## Table of minimum direct gap, energy above the bulk and mean nearest-neighbour distance for sheets that contain scandium

None of the values in this table are measured. The minimum direct gap, energy above the bulk and mean nearest-neighbour distance of these 16 sheets that contain scandium come from PBE+D3(BJ) calculations carried out in VASP 6.6.1.

```
crystal,form,minimum direct gap (eV),energy above the bulk (J/m²),mean nearest-neighbour distance (Å)
ScNbBr2N2,single layer,0.86,0.284,2.26
LuScBr2O2,single layer,3.90,0.314,2.44
ScNbP2Br2,single layer,1.19,0.402,2.51
ScBi2SbTe4Se2,2 layers,0.97,0.409,2.89
ScAuSeS,single layer,0.29,0.410,2.48
Sc4Te3Se3,single layer,0.54,0.414,2.71
Sc2Sb2Te5Se,single layer,0.30,0.428,2.88
ScInSe3,single layer,0.81,0.431,2.59
ScBi2SbTe6,single layer,1.25,0.442,2.97
Sc2Te3,2 layers,0.97,0.454,2.86
ScBiSb2Te3Se3,2 layers,0.56,0.456,2.82
ScSb3Te5Se,2 layers,0.42,0.484,2.86
ScBiTe2S,single layer,0.87,0.607,2.88
ScAsTeSe2,single layer,1.26,0.629,2.72
ScGaO3,single layer,1.40,0.702,1.90
ScAlO3,single layer,2.30,0.963,1.85
```

If we sort the table by energy above the bulk, ScAlO3 comes out on top with 0.963 J/m² and ScNbBr2N2 at the bottom with 0.284 J/m². The minimum direct gap and the energy above the bulk of these crystals do not follow each other in any clear way. A similar minimum direct gap does not mean a similar energy above the bulk. For ScNbBr2N2 the values are 0.86 eV and 0.284 J/m², for ScBiTe2S they are 0.87 eV and 0.607 J/m².